**Formation energy and maximum atomic spin moment of crystals that contain manganese**

We calculate the formation energy and maximum atomic spin moment of 10 crystals that contain manganese. We use PBE and run the calculations in VASP 6.6.1. The table below shows the results. Mean atomic mass is a property of the formula. It is not an output of the calculations.

```
crystal      structure  formation energy (eV/atom)  mean atomic mass (u)  max. spin moment of an atom (μB)
MnFeS2O8          Amm2                      -1.339                  25.2                              4.54
Nb3Mn2Al13        Cmmm                      -0.351                  41.1                              2.23
MnZn2CdO4           Pm                      -1.286                  45.3                              4.25
Mn4Fe8Si3Ge        R3m                      -0.279                  51.5                              2.55
Mn3SnP            R-3m                       0.018                  62.9                              2.89
Cs2MnFeS4         Imm2                      -0.875                  63.1                              2.28
Y3MnNi5            R-3                      -0.293                  68.3                              3.33
Mn5CoSb9          P4/n                       0.147                  95.3                              3.33
Mn2NiTe4        spinel                      -0.206                  97.0                              3.39
HfMnPb           P-62c                       0.193                 146.9                              2.69
```

The formation energy neither rises nor falls in any clear way with the maximum atomic spin moment here. Nb3Mn2Al13 shows the smallest maximum atomic spin moment, 2.23 μB. MnFeS2O8 shows the largest, 4.54 μB.